Crystals of three elements and their band gaps

This table holds calculated values for 11 crystals of three elements. It gives their band gaps. MS2 in GPAW was used. The structures come from an earlier relaxation with r2SCAN. Mean atomic mass is fixed by the formula. It is not an output of the calculations.

```
crystal           structure  band gap (eV)  mean atomic mass (u)
CdTiO3     cubic perovskite          0.238                  41.7
YPt6B2               P6/mmm          0.000                 142.3
MgHgO2                 R-3m          2.077                  64.2
TiSiGe                 F222          0.000                  49.5
TlBiS2                 R-3m          0.531                 119.4
Ba3Al2Si2              Immm          0.000                  74.6
V2AsC              P6_3/mmc          0.000                  47.2
MgTiO3                  R-3          4.011                  24.0
Li3YBr6               Fm-3m          3.483                  58.9
HfSiC2                 P3m1          1.353                  57.6
BaCuF3     cubic perovskite          0.000                  51.6
```

In this table, the band gap does not follow the mean atomic mass in any clear way. Among the crystals, 3 contain oxygen. On average, their band gap is 2.109 eV. The remaining crystals average 0.671 eV.